Here are 13 crystals of four elements. We calculated their band gaps with HSE06@PBE, using GPAW 26.7.0. The geometries here were relaxed with PBE first. These calculations used them as they were. One column doesn't come from the calculations: the mean atomic mass. You get that from the formula.

```
crystal	mean atomic mass (u)	band gap (eV)
K2Na2PBr (P4mm)	39.2	0.86
CsRbLu2Se4 (C2/m)	110.5	2.83
CsRbLi4Br6 (C2/m)	60.5	5.25
Al3BAs2P2 (Pmm2)	37.9	1.43
BaCaCl2F2 (R-3m)	47.7	5.36
LaLuAl2O6 (R32)	46.4	7.01
ZrSi2GeO8 (R3m)	29.0	5.68
AlGa4InN6 (P3m1)	42.1	2.02
Al4SbAs2P (Pm)	51.3	1.39
Ag6TeSI2 (C2)	106.1	1.28
Ca2NbAlO6 (P4/mmm)	29.6	3.05
BaLaGaO4 (I4mm)	58.6	4.84
Tl2GeI3Cl3 (R3m)	107.6	0.92
```

The band gap runs from 0.86 eV for K2Na2PBr up to 7.01 eV for LaLuAl2O6. In this set of crystals, the band gap and the mean atomic mass don't show a clear connection. Now group them. Crystals that contain oxygen: 4 of them, mean band gap 5.14 eV. All the others: mean band gap 2.37 eV.